**Calculated values for crystals of space group P-3m1: effective hole mass and effective electron mass**

Collected below are the effective hole mass and effective electron mass of 9 crystals of space group P-3m1, obtained from PBEsol calculations carried out with VASP 6.6.1. Before these calculations, all structures were relaxed with PBE. As for the mean atomic mass, it follows from the formula alone and is not a product of the calculations.

```
crystal,hole mass (mₑ),electron mass (mₑ),mean atomic mass (u)
RbAg3O2,0.75,1.644,73.5
CsAg3O2,0.75,1.333,81.4
YScAl2O6,1.17,0.410,28.4
Na3ICl2,0.76,0.361,44.5
Y2GaN3,0.52,0.333,48.3
Ba3ZrSn2O9,1.09,0.311,59.0
Y4AlGaN6,0.49,0.303,44.7
Cs2RbPb3I9,0.15,0.173,141.0
Cs2RbGe3I9,0.06,0.103,114.1
```

Where the effective electron mass is larger, the effective hole mass is usually larger too. Counter to this trend, the effective electron mass of RbAg3O2 (1.644 mₑ) is larger than that of Ba3ZrSn2O9 (0.311 mₑ), and yet the effective hole mass of RbAg3O2 (0.75 mₑ) is smaller than that of Ba3ZrSn2O9 (1.09 mₑ). The effective hole mass ranges from 0.06 mₑ for Cs2RbGe3I9 to 1.17 mₑ for YScAl2O6. The 4 crystals that contain oxygen have a mean effective hole mass of 0.94 mₑ, compared with 0.40 mₑ for the rest.

Calculations of this kind do not show whether all of these crystals can be made. Some of them exist only on paper.